Results for crystals that contain oxygen: minimum optical phonon frequency, elastic constant C11 and maximum zone-centre phonon frequency without LO shift

This table holds the calculated minimum optical phonon frequency, elastic constant C11 and maximum zone-centre phonon frequency without LO shift of 7 crystals that contain oxygen. The calculations were done in the unnamed code at the LDA level.

| crystal | min. optical phonon at Γ (cm⁻¹) | C11 (GPa) | max. phonon at Γ, no LO shift (cm⁻¹) |
|---|---|---|---|
| TiRuPb2O6 (P4/mmm) | -52 | 318.6 | 750.27 |
| CaBiAsO6 (P312) | 100 | 251.8 | 657.76 |
| LuAl2BiO6 (P4/mmm) | -146 | 397.9 | 842.36 |
| ScAlGaInO6 (R3) | 153 | 368.8 | 684.36 |
| ZnO (wurtzite) | 90 | 220.7 | 553.34 |
| ScAlO3 (P6_3/mmc) | 136 | 348.4 | 801.63 |
| Rb2TaNbO6 (P4/mmm) | -183 | 448.9 | 792.28 |

- Of all crystals here, ZnO comes out with the lowest elastic constant C11, 220.7 GPa. At the other end is Rb2TaNbO6, with 448.9 GPa.
- On the whole, a higher maximum zone-centre phonon frequency without LO shift tends to come with a higher elastic constant C11.
- This does not hold for TiRuPb2O6 and ScAlGaInO6. The maximum zone-centre phonon frequency without LO shift of TiRuPb2O6 is higher (750.27 cm⁻¹ against 684.36 cm⁻¹), but its elastic constant C11 of 318.6 GPa is lower than the 368.8 GPa of ScAlGaInO6.

The table follows the usual convention of printing imaginary phonon frequencies as negative numbers. Any such value means that this form of the structure is not stable.